## Table of work function and density of states near the Fermi level for sheets that contain tellurium

Using GPAW 26.7.0 and LDA, we obtained the work function and density of states near the Fermi level of 7 sheets that contain tellurium, listed in the table that follows. The geometries used throughout were relaxed beforehand with PBE+D3(BJ), a different method from the one used for the properties.

```
crystal      form  work function (eV)  DOS within 0.2 eV of the Fermi level (states/eV per atom)
HfTe2    4 layers                5.04                                                      0.297
In2Te3   2 layers                5.45                                                      0.390
PtTe     2 layers                4.82                                                      0.468
SiTe2    5 layers                5.03                                                      0.487
HfVTe4   2 layers                5.08                                                      0.588
TaTe2    3 layers                4.70                                                      0.641
IrTe2    2 layers                5.05                                                      0.696
```

Of all the entries, IrTe2 reaches the highest density of states near the Fermi level (0.696 states/eV per atom), while HfTe2 has the lowest density of states near the Fermi level (0.297 states/eV per atom). We find no clear relation between the density of states near the Fermi level and the work function in this table.